## Calculated values of Fermi velocity and Drude plasma energy across crystals of two elements

The table below lists the Fermi velocity and Drude plasma energy of 14 crystals of two elements, calculated with rev-vdW-DF2 in VASP 6.6.1. The calculations do not produce the mean atomic mass, which is determined by the formula of each crystal.

```
crystal     structure  mean Fermi velocity (×10⁵ m/s)  mean atomic mass (u)  Drude plasma energy (eV)
TiC         rock salt                             5.6                    30                     3.528
VS2              R-3m                             3.1                    38                     3.630
NbS2             R-3m                             4.4                    52                     4.279
PdS2        CdI2 type                             4.4                    57                     3.416
ReO3        ReO3 type                             8.3                    59                     5.604
TaS2             R-3m                             5.2                    82                     4.625
Al2Au    antifluorite                            10.9                    84                     7.588
LaS         rock salt                             6.8                    85                     5.728
HfN         rock salt                            10.7                    96                     9.213
TaC         rock salt                             9.5                    96                     8.170
InRh        CsCl type                             3.8                   109                     4.893
ZnAu        CsCl type                            14.6                   131                     9.419
PtRu2       CdI2 type                             5.1                   132                     7.963
HfTe2       CdI2 type                             4.6                   145                     2.389
```

The Drude plasma energy ranges from 2.389 eV for HfTe2 to 9.419 eV for ZnAu. On the whole, the Drude plasma energy tends to rise with the Fermi velocity. The tendency does not hold for TiC and InRh. The Fermi velocity is 5.6 ×10⁵ m/s for TiC and 3.8 ×10⁵ m/s for InRh, while the Drude plasma energy is 3.528 eV and 4.893 eV respectively, so the Drude plasma energy of TiC is lower. For the 5 entries that contain sulfur, the mean Drude plasma energy comes to 4.336 eV. For all other entries it is 6.530 eV. TaS2 and PtRu2 have almost the same Fermi velocity (5.2 ×10⁵ m/s and 5.1 ×10⁵ m/s) but clearly different values of Drude plasma energy (4.625 eV and 7.963 eV). Along VS2 3.630 eV, NbS2 4.279 eV, TaS2 4.625 eV, one element moves down its group and the Drude plasma energy grows at each step.